# Fermi velocity, net spin moment per atom, degree of spin polarisation near the Fermi level and density of states near the Fermi level across crystals of space group P-6m2

Let's start with the table. It has 9 crystals of space group P-6m2, and the Fermi velocity, net spin moment per atom, degree of spin polarisation near the Fermi level and density of states near the Fermi level for each come from calculations with PBEsol in VASP 6.6.1. One thing to keep in mind: the structures were relaxed beforehand with a different method, PBE.

```
crystal  mean Fermi velocity (×10⁵ m/s)  net moment per atom (μB)  degree of spin polarisation (%)  DOS within 0.2 eV of the Fermi level (states/eV per atom)
CoBC                                1.8                      0.55                            86.95                                                        1.1
Fe2BiP                              2.0                      0.53                            67.75                                                        1.3
V2SeS                               2.0                      0.94                            25.57                                                        0.9
Mn2CdSb                             3.1                      1.82                            41.52                                                        0.9
RuBC                                3.8                      0.25                             3.04                                                        0.8
FeBC                                3.9                      0.90                            65.90                                                        0.3
MnBC                                4.7                      1.17                            41.41                                                        0.3
Mn2PbSb                             4.8                      1.61                            11.62                                                        0.5
Mn2BiSb                             5.0                      1.69                             1.31                                                        0.5
```

There's a tendency here in the other direction. Where the Fermi velocity is higher, the density of states near the Fermi level is usually lower. If you compare Mn2PbSb with FeBC, it goes against the trend. Mn2PbSb has the higher Fermi velocity (4.8 ×10⁵ m/s against 3.9 ×10⁵ m/s), and still its density of states near the Fermi level (0.5 states/eV per atom) is higher than that of FeBC (0.3 states/eV per atom). For the density of states near the Fermi level, the 4 crystals that contain manganese give a mean of 0.6 states/eV per atom, and all the others a mean of 0.9 states/eV per atom.